Density of states near the Fermi level and work function calculated for films with (100) faces

For 11 films with (100) faces, the density of states near the Fermi level and work function were obtained from r2SCAN+rVV10 calculations carried out in VASP, and the results are compiled below. All calculations were carried out on structures previously relaxed with PBEsol.

| crystal | crystal structure | film | DOS within 0.2 eV of the Fermi level (states/eV per atom) | work function (eV) |
|---|---|---|---|---|
| LaCu2Si2(100) | I4/mmm | 4.1 Å | 0.359 | 3.77 |
| LaCuSb2(100) | P4/nmm | 8.7 Å | 0.340 | 3.79 |
| YCo2Ge2(100) | I4/mmm | 5.9 Å | 0.799 | 4.24 |
| ZrGa3(100) | I4/mmm | 9.7 Å | 0.545 | 4.34 |
| Cr2AlB2(100) | Cmmm | 5.8 Å | 0.334 | 4.44 |
| W4Mo(100) | C2/m | 6.4 Å | 0.893 | 4.52 |
| Cu3Sn(100) | Pmmn | 8.5 Å | 0.300 | 4.75 |
| NbNi3(100) | Pmmn | 6.3 Å | 0.457 | 4.82 |
| Fe2PdPt(100) | I4/mmm | 5.7 Å | 0.780 | 4.83 |
| Ni2Cu3(100) | C2/m | 10.8 Å | 1.035 | 4.89 |
| Ir2Ru3B10(100) | – | 7 Å, Ir at the surface | 0.284 | 5.33 |

Among the crystals listed, Ni2Cu3(100) exhibits the highest density of states near the Fermi level, at 1.035 states/eV per atom, while Ir2Ru3B10(100) exhibits the lowest, at 0.284 states/eV per atom. The work function and the density of states near the Fermi level of the listed crystals do not appear to be correlated in any clear way. NbNi3(100) and Fe2PdPt(100) have nearly the same work function (4.82 eV and 4.83 eV) but clearly different densities of states near the Fermi level (0.457 states/eV per atom and 0.780 states/eV per atom).